Crystals of space group R-3m compared by volume per atom, density of states near the Fermi level and density

For 9 crystals of space group R-3m, the table gives the volume per atom, density of states near the Fermi level and density as calculated with r2SCAN+rVV10 in VASP 6.6.1. We obtain the mean atomic mass from the formula alone, not from the calculations.

```
crystal	volume per atom (Å³)	DOS within 0.2 eV of the Fermi level (states/eV per atom)	mean atomic mass (u)	density (g/cm³)
Ca2P	34.711	0.500	37.0	1.77
Ca2N	23.843	0.267	31.4	2.19
Sr2N	29.461	0.294	63.1	3.56
Ba2N	34.680	0.531	96.2	4.61
Ge	22.870	0.356	72.6	5.27
Y4Te3	30.409	0.590	105.5	5.76
ZrTiC2	11.589	0.134	40.8	5.84
Nb4Te3	21.209	0.925	107.8	8.44
Hf3C2	14.757	0.468	111.9	12.59
```

The volume per atom ranges from 11.589 Å³ for ZrTiC2 to 34.711 Å³ for Ca2P. Where the volume per atom is larger, the density tends to be lower. Compare Ba2N and Ca2N. The volume per atom of Ba2N is larger, 34.680 Å³ against 23.843 Å³, but its density is higher: 4.61 g/cm³ against 2.19 g/cm³. The mean atomic mass explains the result. For Ba2N it is 96.2 u, for Ca2N only 31.4 u. Since density is this mass divided by the volume per atom, Ba2N ends up denser even though each of its atoms occupies more space. Each step down the group raises the volume per atom: Ca2N 23.843 Å³, Sr2N 29.461 Å³, Ba2N 34.680 Å³.